### Computed mean nearest-neighbour distance and maximum zone-centre phonon frequency without LO shift of crystals that contain gold

This file holds mean nearest-neighbour distance and maximum zone-centre phonon frequency without LO shift for 11 crystals that contain gold. The values come from LDA calculations run in VASP.

| crystal | mean nearest-neighbour distance (Å) | max. phonon at Γ, no LO shift (cm⁻¹) |
|---|---|---|
| AuSn2 (fluorite) | 2.8695 | 108.27 |
| InAu3 (Cu3Au type) | 2.9158 | 143.63 |
| Mn2AuPd (Heusler) | 2.6585 | 202.96 |
| AgAuSb2 (Cmmm) | 2.9091 | 127.59 |
| Au4S3O3 (C2) | 2.1053 | 546.17 |
| Li3Au (Fm-3m) | 2.6418 | 392.22 |
| CuAu2Sn (Heusler) | 2.7983 | 133.34 |
| Al2AgAu (Cmmm) | 2.6245 | 318.72 |
| MnAu (CsCl type) | 2.6768 | 189.18 |
| SrAu5 (P6/mmm) | 2.8465 | 192.20 |
| BaAu5 (P6/mmm) | 2.8595 | 176.67 |

InAu3 has the largest mean nearest-neighbour distance in the table, 2.9158 Å. Au4S3O3 has the smallest mean nearest-neighbour distance, 2.1053 Å. In most cases, the mean nearest-neighbour distance is smaller where the maximum zone-centre phonon frequency without LO shift is higher. This is a tendency, not a rule. The trend does not hold for InAu3 and AuSn2. Maximum zone-centre phonon frequency without LO shift: 143.63 cm⁻¹ for InAu3, 108.27 cm⁻¹ for AuSn2. Mean nearest-neighbour distance: 2.9158 Å for InAu3, 2.8695 Å for AuSn2. So InAu3 has the higher maximum zone-centre phonon frequency without LO shift, but its mean nearest-neighbour distance is larger.